For 11 crystals that contain fluorine, we collect here the refractive index, effective electron mass and minimum direct gap as obtained from PBEsol calculations carried out in VASP.

```
crystal                    long-wavelength refractive index  electron mass (mₑ)  minimum direct gap (eV)
Cs2PtF6 (P-3m1)                                        1.61               3.360                     2.63
Cs2PtF6 (Fm-3m)                                        1.53               2.551                     2.71
Mg2SnF6 (P-62m)                                        1.61               0.592                     4.08
K2CaF4 (I4/mmm)                                        1.42               0.573                     5.98
Li3Cl2F (I4/mmm)                                       1.65               0.550                     6.21
KMgF3 (cubic perovskite)                               1.45               0.510                     7.45
NbTlF8 (Amm2)                                          1.74               0.477                     2.17
KBaF3 (cubic perovskite)                               1.55               0.467                     4.40
CsCaF3 (cubic perovskite)                              1.55               0.443                     7.07
Ba2CdSe2F2 (P-4m2)                                     2.25               0.288                     1.89
Ca2CdSe2F2 (P-4m2)                                     2.32               0.261                     1.97
```

- A higher refractive index generally goes along with a smaller minimum direct gap in this set.
- Among the departures from this tendency is Li3Cl2F. Its refractive index of 1.65 exceeds the 1.53 of Cs2PtF6 (Fm-3m), whereas its minimum direct gap (6.21 eV) is larger than the 2.71 eV found for Cs2PtF6 (Fm-3m).
- The comparison of CsCaF3 with K2CaF4 gives a further case of this kind. With a refractive index of 1.55, CsCaF3 lies above K2CaF4 at 1.42, and still its minimum direct gap (7.07 eV) is larger than that of K2CaF4 (5.98 eV).
- For the 3 entries that contain potassium, the mean refractive index comes to 1.47. The other entries average 1.78.
- The highest refractive index in the table belongs to Ca2CdSe2F2 (2.32), and the lowest to K2CaF4 (1.42).
- A similar refractive index does not guarantee a similar minimum direct gap. For Cs2PtF6 (Fm-3m) and CsCaF3, the refractive indices are 1.53 and 1.55, while the minimum direct gaps are 2.71 eV and 7.07 eV.